**A comparison of elastic constant C11 and effective electron mass for crystals that contain magnesium**

The 11 crystals that contain magnesium in the table below are compared by their elastic constant C11 and effective electron mass, which were computed with SIESTA at the LDA level. The column for mean atomic mass follows from the formula alone and is therefore not a calculated result.

```
crystal	C11 (GPa)	mean atomic mass (u)	electron mass (mₑ)
MgTe (wurtzite)	55.97	76	0.16
MgCdHgTe3 (P3m1)	69.28	120	0.05
CaMg2Bi2 (P-3m1)	80.03	101	0.05
MgHgS2 (P6_3mc)	85.36	72	0.11
MgHg2S3 (P3m1)	91.58	87	0.05
MgPbTeSe (R3m)	91.59	110	0.21
MgCdHgS3 (P3m1)	94.37	72	0.10
MgSiAs2 (I-42d)	103.11	51	0.34
Mg2ZnCdO4 (R-3m)	307.82	36	0.27
MgO (rock salt)	318.36	20	0.35
MgSiN2 (I-42d)	325.37	20	0.42
```

The elastic constant C11 ranges from 55.97 GPa for MgTe, which has the lowest elastic constant C11, up to 325.37 GPa for MgSiN2, which has the highest elastic constant C11. Crystals with a higher mean atomic mass tend to have a lower elastic constant C11, although this is a general tendency and not a strict rule. Not all crystals fit this pattern, as the case of MgPbTeSe and MgTe shows: the mean atomic mass of MgPbTeSe is higher (110 u against 76 u), while its elastic constant C11 is higher (91.59 GPa against 55.97 GPa).